This entry records calculated maximum shift of a host atom and defect formation energy for 8 point defects in crystals that contain zinc. All values were obtained with MACE-MPA-0 as implemented in MACE 0.3.16.

| crystal | crystal structure | defect | max. shift of a host atom (Å) | defect formation energy (eV) |
|---|---|---|---|---|
| ZrZn | CsCl type | Zr vacancy, cell of 31 atoms | 0.160 | 1.92 |
| MgZn2O3 | Pmm2 | Zn vacancy (site 1 of 3), cell of 23 atoms | 0.256 | 4.91 |
| Mg6ZnS7 | R-3m | H interstitial, cell of 43 atoms | 0.329 | 1.36 |
| ZnBeS2 | P3m1 | Be-on-Zn antisite, −3% biaxial strain in the (0001) plane, cell of 36 atoms | 0.203 | −0.91 |
| ZnAl2O4 | spinel | Al-on-Zn antisite, cell of 28 atoms | 0.136 | −2.32 |
| ZnCuAgPt | Pmm2 | Ag-on-Zn antisite, cell of 32 atoms | 0.167 | 0.49 |
| CaMgZn4As4 | P2/m | Cu interstitial, cell of 31 atoms | 0.646 | 0.83 |
| MgZn4CdO6 | P2/m | O vacancy (site 3 of 4), cell of 23 atoms | 0.046 | 4.58 |

The table does not suggest any clear connection between the defect formation energy and the maximum shift of a host atom. The defect formation energy ranges from −2.32 eV for the Al-on-Zn antisite in ZnAl2O4 to 4.91 eV for the Zn vacancy in MgZn2O3. For the 4 entries that contain magnesium, the defect formation energy averages 2.92 eV. The remaining entries average −0.20 eV.

The energies listed are those of neutral defects, referenced to atoms exchanged with the pure elements.